# On the mean nearest-neighbour distance and work function of films that contain niobium

We consider here 9 films that contain niobium, whose mean nearest-neighbour distance and work function were computed with PBEsol in the unnamed code and are listed in the table that follows.

```
crystal,crystal structure,film,mean nearest-neighbour distance (Å),work function (eV)
TaNb4Mo5(110),P4/mmm,6.8 Å,2.72,4.662
TiNbGe4(110),F222,8.6 Å,2.58,4.143
TiNbC(11-20),P3m1,4.6 Å,2.04,3.520
TaNbAl6(010),C2/m,9.6 Å,2.69,4.426
ZrHfTa2NbC5(010),Imm2,4.5 Å,2.18,3.344
Nb2WCN2(010),Amm2,8.8 Å,2.13,4.251
NbVC2(11-20),P-6m2,5.9 Å,1.99,3.723
NbMnSi2(001),P2_1,9.5 Å,2.38,3.464
NbWSi(001),–,"10 Å, Si at the surface",2.61,4.614
```

No crystal in the table exceeds TaNb4Mo5(110) in work function (4.662 eV), and none falls below ZrHfTa2NbC5(010) (3.344 eV). A larger work function tends to accompany a larger mean nearest-neighbour distance in this table. Compare NbVC2(11-20) with ZrHfTa2NbC5(010): the work function is larger for NbVC2(11-20) (3.723 eV, against 3.344 eV), whereas the mean nearest-neighbour distance is smaller (1.99 Å, against 2.18 Å). Likewise, Nb2WCN2(010) has a larger work function than NbMnSi2(001) (4.251 eV and 3.464 eV respectively), but the mean nearest-neighbour distance of Nb2WCN2(010), at 2.13 Å, is smaller than that of NbMnSi2(001), at 2.38 Å. For the other crystals the mean work function is 4.262 eV, while for the 4 that contain carbon it is 3.710 eV.